Results for films with (110) faces: density of states near the Fermi level and work function

The table lists the density of states near the Fermi level and work function of 12 films with (110) faces, all calculated with PBE in GPAW.

```json
[
  {"crystal": "Pd(110)", "crystal structure": "fcc", "film": "9.7 Å", "DOS within 0.2 eV of the Fermi level (states/eV per atom)": 2.35, "work function (eV)": 4.90},
  {"crystal": "Ta(110)", "crystal structure": "–", "film": "9 Å, Ta at the surface", "DOS within 0.2 eV of the Fermi level (states/eV per atom)": 1.33, "work function (eV)": 4.80},
  {"crystal": "ScCu(110)", "crystal structure": "CsCl type", "film": "4.6 Å", "DOS within 0.2 eV of the Fermi level (states/eV per atom)": 1.08, "work function (eV)": 3.44},
  {"crystal": "Zr3SO2(110)", "crystal structure": "–", "film": "8 Å, O at the surface", "DOS within 0.2 eV of the Fermi level (states/eV per atom)": 0.95, "work function (eV)": 2.74},
  {"crystal": "Ti2Fe3Co5(110)", "crystal structure": "–", "film": "10 Å, Ti at the surface", "DOS within 0.2 eV of the Fermi level (states/eV per atom)": 0.77, "work function (eV)": 4.25},
  {"crystal": "Ta2RuRe(110)", "crystal structure": "Heusler", "film": "9.0 Å", "DOS within 0.2 eV of the Fermi level (states/eV per atom)": 0.70, "work function (eV)": 4.69},
  {"crystal": "Al2CoCu(110)", "crystal structure": "P4/mmm", "film": "6.1 Å", "DOS within 0.2 eV of the Fermi level (states/eV per atom)": 0.56, "work function (eV)": 4.69},
  {"crystal": "LaAu2Sn(110)", "crystal structure": "Heusler", "film": "10.3 Å", "DOS within 0.2 eV of the Fermi level (states/eV per atom)": 0.50, "work function (eV)": 3.64},
  {"crystal": "CoRuSi2(110)", "crystal structure": "P4/mmm", "film": "8.2 Å", "DOS within 0.2 eV of the Fermi level (states/eV per atom)": 0.41, "work function (eV)": 4.78},
  {"crystal": "IrWO5(110)", "crystal structure": "Amm2", "film": "4.1 Å", "DOS within 0.2 eV of the Fermi level (states/eV per atom)": 0.40, "work function (eV)": 6.36},
  {"crystal": "HfWTe8(110)", "crystal structure": "P422", "film": "14.0 Å", "DOS within 0.2 eV of the Fermi level (states/eV per atom)": 0.35, "work function (eV)": 3.99},
  {"crystal": "ZrC(110)", "crystal structure": "rock salt", "film": "6.7 Å", "DOS within 0.2 eV of the Fermi level (states/eV per atom)": 0.28, "work function (eV)": 3.03}
]
```

No crystal in the table exceeds the density of states near the Fermi level of Pd(110), and none falls below that of ZrC(110). In these data, the work function does not follow the density of states near the Fermi level in any clear way.